We calculate the lattice parameter c and volume per atom of 11 crystals of space group P-62m that contain palladium. We use r2SCAN and run the calculations in VASP 6.6.1. The table below shows the results.

| crystal | c (Å) | volume per atom (Å³) |
|---|---|---|
| YAlPd | 3.8528 | 19.903 |
| Pd2As | 3.6454 | 15.667 |
| TiPdGe | 3.7220 | 15.573 |
| Ti3Pd3Si2Ge | 3.7750 | 15.109 |
| Pd2Ge | 3.5014 | 15.078 |
| Pd3Pt3Si2Ge | 3.7089 | 14.834 |
| GaPd2 | 3.0382 | 14.726 |
| Pd6Si2Ge | 3.5339 | 14.514 |
| Pd2Si | 3.5103 | 14.156 |
| NiPdGe | 3.0429 | 13.525 |
| NiPdSi | 3.5026 | 12.456 |

Crystals with a larger lattice parameter c mostly have a larger volume per atom as well. Pd2Ge has a lattice parameter c of 3.5014 Å and a volume per atom of 15.078 Å³. Pd6Si2Ge has a larger lattice parameter c, 3.5339 Å. Its volume per atom, 14.514 Å³, is nonetheless smaller. This pair goes against the trend. The lattice parameter c of YAlPd is 3.8528 Å. This is the largest value here. The smallest value belongs to GaPd2, at 3.0382 Å.